For 9 point defects in crystals that contain silicon, the change in volume per atom, distance to the site's neighbours and density of states near the Fermi level were calculated with optB88-vdW using CP2K 2026.2, and the results are given below.

\begin{tabular}{lrrrrr}
\hline
crystal & crystal structure & defect & change in volume (\%) & mean distance to neighbours (Å) & DOS within 0.4 eV of the Fermi level (states/eV per atom) \\
\hline
CaIn2Si2 & P4mm & 16.7\% La & 0.6 & 3.31 & 0.237 \\
Ti3PdSi4 & Pm & 25\% Bi & 14.7 & 2.98 & 0.610 \\
NbSi2 & P6\_422 & 5.56\% As & 0.7 & 2.92 & 0.329 \\
ZrTiSi4 & F222 & 25\% W & -1.1 & 2.77 & 0.305 \\
HfTiSi4 & Amm2 & 12.5\% Ga & 0.9 & 2.69 & 0.258 \\
NiPtSi2 & P4mm & 25\% Au & 1.8 & 2.57 & 0.348 \\
LaPd2Si2 & I4/mmm & 10\% Al, +1.5\% biaxial strain in the (001) plane & 0.6 & 2.54 & 0.540 \\
Si3Pb & P-4m2 & Ga-doped, cell of 32 atoms & -2.1 & 2.44 & 0.207 \\
CoSi2 & fluorite & Rh-doped, cell of 24 atoms & 1.3 & 2.37 & 0.381 \\
\hline
\end{tabular}

As a tendency, the density of states near the Fermi level increases with the change in volume per atom, so crystals with a larger change in volume per atom mostly show a higher density of states near the Fermi level. An exception is HfTiSi4 with 12.5% Ga, whose change in volume per atom of 0.9 % is larger than that of LaPd2Si2 with 10% Al (0.6 %), while its density of states near the Fermi level, 0.258 states/eV per atom, is lower than that of LaPd2Si2 with 10% Al, 0.540 states/eV per atom. Among these crystals, the density of states near the Fermi level is highest for Ti3PdSi4 with 25% Bi (0.610 states/eV per atom) and lowest for Ga-doped Si3Pb (0.207 states/eV per atom).